# Calculated formation energy and net spin moment per atom of crystals of space group P3m1

We calculated the formation energy and net spin moment per atom of 13 crystals of space group P3m1 with PBEsol, using VASP, and collected the results in the table below. The mean atomic mass needs no calculation of this kind, since the formula fixes it.

| crystal | formation energy (eV/atom) | net moment per atom (μB) | mean atomic mass (u) |
|---|---|---|---|
| MnPb2TeSe2 | -0.34 | 0.83 | 125.8 |
| MnPdBiSb | -0.10 | 0.00 | 123.0 |
| Co6Pt2SiGe3 | -0.25 | 0.16 | 82.5 |
| Co3Ni4Sn4 | -0.10 | 0.03 | 80.6 |
| LaGdO3 | -3.53 | 1.40 | 68.8 |
| ZnCrSe2 | -0.31 | 1.00 | 68.8 |
| Fe3Co10Pt | 0.08 | 1.66 | 68.0 |
| MnSnAsN | 0.12 | 0.67 | 65.6 |
| LaCeO3 | -3.42 | 0.20 | 65.4 |
| Co3NiSiSn | -0.18 | 0.25 | 63.7 |
| Fe3Co10Ni | 0.04 | 1.64 | 58.3 |
| FeCoNi | 0.04 | 1.56 | 57.8 |
| ZrFe6Si3Ge3 | -0.46 | 0.58 | 56.0 |

Of all the crystals listed, MnSnAsN has the highest formation energy at 0.12 eV/atom, while LaGdO3 has the lowest at -3.53 eV/atom. In this table there is no clear relation between the formation energy and the net spin moment per atom.